The following table gives volume per atom and band gap for 9 crystals of three elements. These are calculated values, obtained with the unnamed plane-wave code at the LDA level.

| crystal | structure | volume per atom (Å³) | band gap (eV) |
|---|---|---|---|
| GaAl3N4 | Pm | 10.4 | 3.77 |
| SrTeO | I4mm | 32.5 | 0.94 |
| Al3InSb4 | Cm | 29.6 | 0.90 |
| GeCN2 | R-3m | 12.5 | 0.82 |
| Pb2TeSe | R-3m | 29.9 | 0.39 |
| YPd2P2 | I4/mmm | 15.7 | 0.00 |
| CaPd2As2 | I4/mmm | 18.0 | 0.00 |
| Nb4GaSe8 | F-43m | 20.9 | 0.00 |
| YIr2Si2 | I4/mmm | 15.8 | 0.00 |

In this table there is no clear relationship between volume per atom and band gap.